Calculated minimum direct gap and transverse speed of sound of crystals that contain scandium

Listed below are 9 crystals that contain scandium together with their minimum direct gap and transverse speed of sound. The values come from PBE calculations performed in ABINIT. Unlike the other columns, the mean atomic mass needs no calculation. The formula gives it.

| crystal | minimum direct gap (eV) | mean atomic mass (u) | transverse speed of sound (km/s) |
|---|---|---|---|
| ScAl2GaN4 (Pm) | 3.26 | 28.08 | 4.6 |
| ScN (zinc blende) | 2.44 | 29.48 | 3.7 |
| YScInN3 (P3m1) | 2.05 | 48.45 | 3.9 |
| ScNiSb (half-Heusler) | 1.24 | 75.14 | 3.2 |
| ScTaPd2Sn2 (R3m) | 1.10 | 112.69 | 2.4 |
| ScPdSb (half-Heusler) | 1.08 | 91.05 | 2.5 |
| YSc2InN4 (P2/m) | 0.82 | 43.71 | 4.5 |
| ScSnSe2I (I-4m2) | 0.71 | 89.70 | 1.6 |
| ScPtSb (half-Heusler) | 0.64 | 120.60 | 2.4 |

In this set, ScAl2GaN4 has the highest transverse speed of sound: 4.6 km/s. ScSnSe2I lies at the other end, with 1.6 km/s. A rough rule holds in this set. A higher transverse speed of sound tends to come with a lower mean atomic mass. Treat it as a tendency only. Not every pair follows the trend. For ScTaPd2Sn2 the transverse speed of sound is 2.4 km/s and the mean atomic mass is 112.69 u. For ScSnSe2I they are 1.6 km/s and 89.70 u. So ScTaPd2Sn2 has the higher transverse speed of sound, but its mean atomic mass is higher. Here is a simple series: ScNiSb 3.2 km/s, ScPdSb 2.5 km/s, ScPtSb 2.4 km/s. Going down the group, the transverse speed of sound decreases every time. Now group the crystals. Take the 4 that contain nitrogen. Their transverse speed of sound averages 4.2 km/s. For the rest, the average is 2.4 km/s.